For 11 crystals that contain germanium, we calculated the minimum optical phonon frequency, maximum zone-centre phonon frequency without LO shift and density with PBE in VASP 6.6.1, and the results are gathered in the table below.

```
crystal             min. optical phonon at Γ (cm⁻¹)  max. phonon at Γ, no LO shift (cm⁻¹)  density (g/cm³)
Ge2SeS (Pmmn)                               -112.01                                 247.5              4.7
GeO2 (P4_12_12)                               66.79                                 889.1              3.7
Si7Ge (P-43m)                                118.53                                 490.3              2.7
HfAl2GeO6 (P4/mmm)                          -236.36                                 810.9              6.7
TiGeO4 (I4_1md)                              -35.39                                 780.8              5.0
Sc2GeSe4 (I-4m2)                             -25.38                                 246.8              4.8
Ge4Sn (R3m)                                   34.84                                 255.6              5.2
K2Ge2SbP (P3m1)                               37.62                                 297.4              3.5
Si9Ge (I-4)                                  149.11                                 495.0              2.6
Si3Ge4Sn (Amm2)                               40.64                                 379.2              4.3
Ge3Sn (Cmcm)                                  47.99                                 248.9              5.2
```

Among these crystals, HfAl2GeO6 has the highest density, at 6.7 g/cm³, and Si9Ge the lowest density, at 2.6 g/cm³. There is a general tendency for the density to be lower in crystals whose minimum optical phonon frequency is higher. An exception appears with Ge3Sn and Ge2SeS. The density of Ge3Sn is higher (5.2 g/cm³, against 4.7 g/cm³ for Ge2SeS), even though Ge3Sn has the higher minimum optical phonon frequency (47.99 cm⁻¹, against -112.01 cm⁻¹). A negative frequency in the table above marks an imaginary phonon mode. Whenever such a mode appears, we conclude that the structure is not stable in the form that was computed.